**Electron affinity and minimum direct gap of films that contain gallium from calculation**

The electron affinity and minimum direct gap in this table belong to 8 films that contain gallium and result from calculations with PBE+D3 in GPAW. A separate PBEsol relaxation fixed the crystal structures before this step.

| crystal | crystal structure | film | electron affinity (eV) | minimum direct gap (eV) |
|---|---|---|---|---|
| Li2AlGaO4(010) | C2/m | 5.7 Å | 3.023 | 3.086 |
| GaIn2P3(11-20) | P3m1 | 4.1 Å | 3.509 | 2.096 |
| AlGaInP3(11-20) | P3m1 | 4.0 Å | 3.718 | 2.071 |
| AlGaPN(010) | Cm | 5.2 Å | 3.904 | 1.285 |
| GaBSb2(11-20) | P3m1 | 4.0 Å | 3.921 | 1.033 |
| GaAlSb2(11-20) | R3m | 8.7 Å | 4.044 | 1.035 |
| Ga2AsP(110) | I-42d | 17.7 Å | 4.138 | 1.260 |
| Al3Ga2As3P2(010) | Cm | 5.9 Å | 5.030 | 0.671 |

Sort the table by electron affinity, and the minimum direct gap mostly decreases along it. Ga2AsP(110) does not fit this tendency: its electron affinity is larger than that of GaBSb2(11-20) (4.138 eV against 3.921 eV), yet its minimum direct gap is larger, 1.260 eV against 1.033 eV.